### Computed electron affinity and minimum direct gap of films with (11-20) faces

We calculated the electron affinity and minimum direct gap of 7 films with (11-20) faces with rSCAN. The calculations were run in GPAW, and the results are collected in the table below. Before these calculations, the structures had been relaxed with another method, r2SCAN.

| crystal | crystal structure | film | electron affinity (eV) | minimum direct gap (eV) |
|---|---|---|---|---|
| In2AsP(11-20) | R3m | 6.3 Å | 4.5 | 1.10 |
| SrGaSiH(11-20) | P3m1 | 4.2 Å | 3.2 | 1.25 |
| ZnHgTeSe(11-20) | R3m | 6.5 Å | 4.3 | 1.33 |
| AlAs(11-20) | wurtzite | 18.0 Å | 3.8 | 1.98 |
| GaAlP2(11-20) | P3m1 | 9.6 Å | 3.9 | 2.28 |
| Si2GeSn(11-20) | P3m1 | 4.1 Å, H-capped | 2.9 | 3.22 |
| NaBiF4(11-20) | R-3m | 6.0 Å | 2.3 | 4.22 |

Of the crystals listed, NaBiF4(11-20) has the largest minimum direct gap, at 4.22 eV, and In2AsP(11-20) has the smallest minimum direct gap, at 1.10 eV. As a rule, crystals with a larger minimum direct gap have a smaller electron affinity, though the tendency is not strict. One exception is GaAlP2(11-20). Its minimum direct gap is larger than that of SrGaSiH(11-20) (2.28 eV against 1.25 eV), yet its electron affinity is larger (3.9 eV against 3.2 eV).